The formation energy, lattice parameter a and bulk modulus of 12 crystals of space group P3m1 that contain arsenic follow. They were calculated with the unnamed plane-wave code, using PBEsol.

```
crystal     formation energy (eV/atom)  a (Å)  bulk modulus (GPa)
In3SbAsP                        -0.121   4.35                52.8
Al3Sb2As                        -0.186   4.23                58.2
Ga2SbAs                         -0.184   4.17                58.4
Al2GaSbAs2                      -0.255   4.12                62.6
AlGa5BiAs5                      -0.225   4.07                62.8
In6AsP5                         -0.202   4.18                64.9
Ga3SbAsP                        -0.227   4.06                65.2
Al3SbAsP                        -0.323   4.07                67.8
AlGa5As5P                       -0.333   3.96                72.0
Y3Sc2InAs6                      -1.213   3.98                83.7
Ga3InAs2N2                       0.002   3.63                87.6
B3SbAsP                          0.072   3.43               132.2
```

Of all entries, In3SbAsP has the largest lattice parameter a: 4.35 Å. At the other end is B3SbAsP, with 3.43 Å. There is a negative tendency. Where the lattice parameter a is larger, the bulk modulus is mostly lower. An exception: In6AsP5 has a larger lattice parameter a than Al2GaSbAs2 (4.18 Å against 4.12 Å). Its bulk modulus is higher all the same (64.9 GPa against 62.6 GPa). The lattice parameter a is not monotonic in B3SbAsP 3.43 Å, Al3SbAsP 4.07 Å, Ga3SbAsP 4.06 Å, In3SbAsP 4.35 Å, although only one element changes down the group.